# Crystals of space group P2_1/c compared by band gaps

For 12 crystals of space group P2_1/c the table gives band gaps. The numbers were calculated with PBEsol, run in GPAW. The crystal structures were relaxed beforehand with PBE, a different method from the one used here. The formula alone gives the mean atomic mass. It does not depend on the calculations.

\begin{tabular}{lrr}
\hline
crystal & band gap (eV) & mean atomic mass (u) \\
\hline
TiO2 & 2.334 & 27 \\
BaPSe3 & 2.088 & 81 \\
TaNO & 1.843 & 70 \\
SnPS3 & 1.680 & 49 \\
PbPSe3 & 1.595 & 95 \\
ZnGeN2 & 1.459 & 42 \\
GePSe3 & 1.327 & 68 \\
SiPSe3 & 1.255 & 59 \\
SnPSe3 & 1.226 & 77 \\
BaBeS4 & 0.732 & 46 \\
HgSb4 & 0.234 & 138 \\
RhSi & 0.000 & 65 \\
\hline
\end{tabular}

The largest band gap belongs to TiO2, at 2.334 eV, and the smallest band gap to RhSi, at 0.000 eV. Plot mean atomic mass against band gap for this set and you get a scatter without an obvious trend. Moving down the group, the band gap changes direction along the way: SiPSe3 1.255 eV, GePSe3 1.327 eV, SnPSe3 1.226 eV, PbPSe3 1.595 eV.

With PBEsol, calculated band gaps tend to come out smaller than the measured values.